# Computed mean nearest-neighbour distance and formation energy for crystals that contain lithium

For 15 crystals that contain lithium I calculated mean nearest-neighbour distance and formation energy with revPBE+D3(BJ). The runs were done in CP2K, and the results are in the table.

```
crystal      structure  mean nearest-neighbour distance (Å)  formation energy (eV/atom)
LiGaSe2           Ima2                                 2.38                     -0.8537
LiS3N             R-3c                                 1.84                     -0.1450
Cs2LiBiBr6      P4/mmm                                 2.99                     -1.5481
Li3InSe2          Cmme                                 2.47                     -0.6089
Cs2Li2Br3Cl       P4mm                                 2.78                     -1.9698
Cs2LiInBr6      P4/mmm                                 2.90                     -1.6288
Cs2LiInCl6      P4/mmm                                 2.74                     -1.7896
CsLiBrCl        P4/nmm                                 2.71                     -2.0072
CsLiCl2         P4/nmm                                 2.69                     -2.0945
Cs2LiInI6       P4/mmm                                 3.16                     -1.4152
Cs2LiSbBr6      P4/mmm                                 2.94                     -1.5007
Cs2LiAsBr6      P4/mmm                                 2.85                     -1.4281
CsLiBr2         P4/nmm                                 2.85                     -1.9362
Cs2Li2BrCl3      P-4m2                                 2.71                     -2.0478
K5LiSe3          P-62m                                 2.91                     -1.0372
```

The formation energy of LiS3N is the highest in the set (-0.1450 eV/atom), and that of CsLiCl2 is the lowest (-2.0945 eV/atom). There is no discernible trend of formation energy with mean nearest-neighbour distance among these entries. 11 of the crystals contain caesium. Their mean formation energy is -1.7605 eV/atom, compared with -0.6612 eV/atom for the rest.